Here we list 9 crystals of space group R-3m together with their minimum direct gap and formation energy. The values are results of optB88-vdW calculations that we run in CP2K.

| crystal | minimum direct gap (eV) | formation energy (eV/atom) |
|---|---|---|
| CsYS2 | 2.80 | -2.1519 |
| CsLaS2 | 2.57 | -2.1374 |
| CsLuS2 | 2.79 | -2.1002 |
| CsLaTe2 | 1.98 | -1.5881 |
| LuGaN2 | 1.54 | -1.0626 |
| CsBiS2 | 1.54 | -0.9448 |
| ZrGeN2 | 1.23 | -0.7678 |
| Bi4Te5Se | 0.28 | -0.2607 |
| B6Sb | 2.44 | 0.0384 |

As a rule, where the minimum direct gap is larger, the formation energy is lower. One departure is seen for B6Sb, whose minimum direct gap of 2.44 eV is larger than the 1.54 eV of LuGaN2, while its formation energy of 0.0384 eV/atom is higher than the -1.0626 eV/atom of LuGaN2. Averaging the formation energy gives -1.7845 eV/atom over the 5 crystals that contain caesium and -0.5132 eV/atom over the others.